Tblite calculations with GFN1-xTB provided the maximum shift of a host atom and gap between filled and empty levels of the 14 selenium interstitials in crystals that contain selenium in the table.

```
crystal    crystal structure                                                                       defect  max. shift of a host atom (Å)  gap between filled and empty levels (eV)
WSeS                    C2/m                                            Se interstitial, cell of 25 atoms                          2.782                                       0.9
W3MoSe4S4                 Cm                                            Se interstitial, cell of 25 atoms                          1.625                                       0.8
W3Se2S4                 P3m1                                            Se interstitial, cell of 37 atoms                          1.585                                       1.0
WMo3Se6S2               P3m1                                            Se interstitial, cell of 37 atoms                          1.467                                       0.2
WMo3Se8                P-6m2                                            Se interstitial, cell of 37 atoms                          1.414                                       0.7
Mo4TeSeS6               P3m1                                            Se interstitial, cell of 37 atoms                          1.412                                       0.3
Mo2SeS3                P-3m1                                            Se interstitial, cell of 37 atoms                          1.361                                       0.2
MoSeS                  P-6m2                                            Se interstitial, cell of 37 atoms                          1.340                                       0.5
W3MoSeS7                P3m1                                            Se interstitial, cell of 49 atoms                          1.289                                       0.4
WMoSe3S                   Cm                                            Se interstitial, cell of 25 atoms                          0.984                                       0.6
WMoSe2S2               P-6m2                                            Se interstitial, cell of 25 atoms                          0.942                                       0.2
W5Se4S6                   Cm                                            Se interstitial, cell of 31 atoms                          0.509                                       0.7
WMoSe4                 P-6m2                                            Se interstitial, cell of 25 atoms                          0.323                                       0.0
WSe2                P6_3/mmc  Se interstitial, −1.2% biaxial strain in the (0001) plane, cell of 25 atoms                          0.291                                       0.0
```

- In general, the maximum shift of a host atom is larger where the gap between filled and empty levels is larger.
- Although the Se interstitial in W5Se4S6 has a larger gap between filled and empty levels than the Se interstitial in WMo3Se6S2 (0.7 eV and 0.2 eV), its maximum shift of a host atom of 0.509 Å is smaller than the 1.467 Å of the Se interstitial in WMo3Se6S2.
- The largest and smallest values of the maximum shift of a host atom are those of the Se interstitial in WSeS (2.782 Å) and the Se interstitial in WSe2 (0.291 Å).